### Point defects in crystals that contain zinc: maximum atomic spin moment and maximum gap near the Fermi level

Calculated values of the maximum atomic spin moment and maximum gap near the Fermi level are reported here for 12 point defects in crystals that contain zinc. All calculations used PW91 as implemented in SIESTA 5.4.2. The structures used here are those obtained from an earlier relaxation with PBE.

```
crystal      crystal structure                                           defect  max. spin moment of an atom (μB)  max. gap near the Fermi level (eV)
MgZn2O3                   P3m1                                          5.56% N                             0.671                                 1.3
ZnSnO3                     R-3                                         12.5% Cu                             0.600                                 0.6
ZnF2                    rutile  25% Ag, +1.6% biaxial strain in the (001) plane                             0.548                                 2.3
Mg2Zn3O5                   R3m       Zn vacancy (site 2 of 3), cell of 29 atoms                             0.418                                 1.5
MgZnCd2S2O2               Amm2                     Cd vacancy, cell of 31 atoms                             0.355                                 1.4
HfZn2SnO6                   R3                                           25% Ag                             0.343                                 1.7
Sc2ZnGeO6                   R3                                          4.17% F                             0.340                                 2.0
MgZn4CdO6                   Cm       Zn vacancy (site 1 of 4), cell of 35 atoms                             0.311                                 1.1
MgZn3O4                   P3m1                       Ag-doped, cell of 32 atoms                             0.304                                 0.9
Mg2ZnO3                   Immm                     Zn vacancy, cell of 29 atoms                             0.205                                 3.2
MgZnW2O8                    P2                       Nb-doped, cell of 24 atoms                             0.150                                 3.0
ZnO                  rock salt                     Zn vacancy, cell of 31 atoms                             0.142                                 1.0
```

In terms of maximum atomic spin moment, MgZn2O3 with 5.56% N (0.671 μB) and the Zn vacancy in ZnO (0.142 μB) mark the two ends of the range. The maximum atomic spin moment and the maximum gap near the Fermi level of these crystals do not appear to be related in any systematic way.